In this exercise we look at 13 crystals that contain tellurium. Their density and mean nearest-neighbour distance were calculated with PBEsol, using VASP, and are listed in the table. The mean atomic mass is not a result of the calculations. It follows directly from the formula.

```
crystal,mean atomic mass (u),density (g/cm³),mean nearest-neighbour distance (Å)
ZnPb5Te6 (C2/m),155.58,8.2,3.0299
Cd2Hg3Te4Se (Imm2),141.60,7.1,2.7543
GeBi2Te2S2 (I-4m2),115.70,7.1,2.8065
Ge2BiSb3Te8 (Cm),124.31,7.0,2.9611
MgSn2PbTe4 (P2/m),122.42,6.7,3.0814
Ba3Fe2TeO5 (P4/mmm),66.48,6.3,2.3129
Sn3TeSe5 (P31m),97.62,6.0,2.7307
Cu7HgTe2S6 (P3m1),68.31,5.9,2.2649
Mg3Cd2Hg5TeSeS8 (Pm),88.19,5.7,2.5114
Sc2TeO2 (I4/mmm),49.90,5.2,2.3187
MgMnTe2 (P-4m2),83.61,4.4,2.7242
NaInTeS (I2_12_12_1),74.37,4.0,2.6313
Mg4TeSe3 (P3m1),57.72,3.4,2.5951
```

The mean nearest-neighbour distance ranges from 2.2649 Å for Cu7HgTe2S6 to 3.0814 Å for MgSn2PbTe4. In most cases, a crystal with a higher mean atomic mass also has a larger mean nearest-neighbour distance. Against this tendency, Cd2Hg3Te4Se has a higher mean atomic mass than MgSn2PbTe4 (141.60 u against 122.42 u) and still a smaller mean nearest-neighbour distance (2.7543 Å against 3.0814 Å).